For 14 crystals that contain antimony, formation energy, density and mean nearest-neighbour distance were computed. The method was vdW-DF-C09, and the program was SIESTA 5.4.2. The table shows the results. The column for mean atomic mass is not a result of the calculations. It is taken from the formula.

```
crystal,mean atomic mass (u),formation energy (eV/atom),density (g/cm³),mean nearest-neighbour distance (Å)
Sb10Se3 (R-3m),111.9,-0.109,6.3,2.923
GaSbI (P-3m1),106.1,-0.224,6.0,2.946
Ga2In4Sb5N (P3m1),101.8,0.064,5.6,2.590
GaSb3Te2Se3S (Cm),95.9,-0.297,5.9,2.754
GaSb (zinc blende),95.7,-0.115,5.4,2.671
GeSb2Se4 (I-4m2),90.3,-0.184,5.7,2.826
GaSbCl (P-3m1),75.6,-0.262,5.1,2.793
AlGa2SbAs2 (P3m1),73.0,-0.235,4.8,2.509
GaIn3SbN3 (Pm),72.2,0.039,6.2,2.173
Sc2BiSbS4 (C2),68.6,-1.431,4.8,2.588
AlB5Sb6 (Pm),67.6,0.397,5.6,2.320
Li2BiSbS4 (Pmma),59.1,-0.860,4.7,2.690
ScSbS2 (C2/c),57.7,-1.393,4.1,2.573
Al6SbAsP4 (C222),40.2,-0.471,3.0,2.428
```

Crystals with a higher mean atomic mass mostly have a larger mean nearest-neighbour distance as well. Ga2In4Sb5N does not follow this. Its mean atomic mass is higher than that of GaSbCl, 101.8 u against 75.6 u. Yet its mean nearest-neighbour distance is smaller: 2.590 Å against 2.793 Å. The mean nearest-neighbour distance is largest for GaSbI (2.946 Å) and smallest for GaIn3SbN3 (2.173 Å).